**Crystals of space group I-42d: band gap and formation energy**

The table covers 15 crystals of space group I-42d. Their band gap and formation energy were obtained from calculations with r2SCAN in VASP.

| crystal | band gap (eV) | formation energy (eV/atom) |
|---|---|---|
| ZnBeSe2 | 3.16 | -0.8840 |
| Cd2TeSe | 1.02 | -0.6509 |
| ZnSiBi2 | 0.00 | 0.1969 |
| Ga2SnTe | 0.27 | -0.1868 |
| ZnBeS2 | 3.58 | -1.0936 |
| CuBS2 | 1.96 | -0.4602 |
| CdSnP2 | 0.78 | -0.1696 |
| CuBiS2 | 0.22 | -0.2389 |
| ScCuS2 | 1.30 | -1.3509 |
| In2SbAs | 0.00 | -0.3087 |
| Hg2TeSe | 0.00 | -0.2128 |
| ZnBeO2 | 3.36 | -2.2944 |
| MgCN2 | 4.64 | -0.7286 |
| SiSnAs2 | 0.00 | 0.1043 |
| MgHgS2 | 1.70 | -0.9198 |

Band gap and formation energy mostly move in opposite directions in this set. CdSnP2 has a larger band gap than In2SbAs, 0.78 eV against 0.00 eV, but a higher formation energy, -0.1696 eV/atom against -0.3087 eV/atom. This runs against the trend.

A further exception: MgCN2 has the larger band gap (4.64 eV against 1.30 eV for ScCuS2), yet its formation energy is higher (-0.7286 eV/atom against -1.3509 eV/atom). ZnSiBi2 marks the upper end of the formation energy range with 0.1969 eV/atom, and ZnBeO2 the lower end with -2.2944 eV/atom.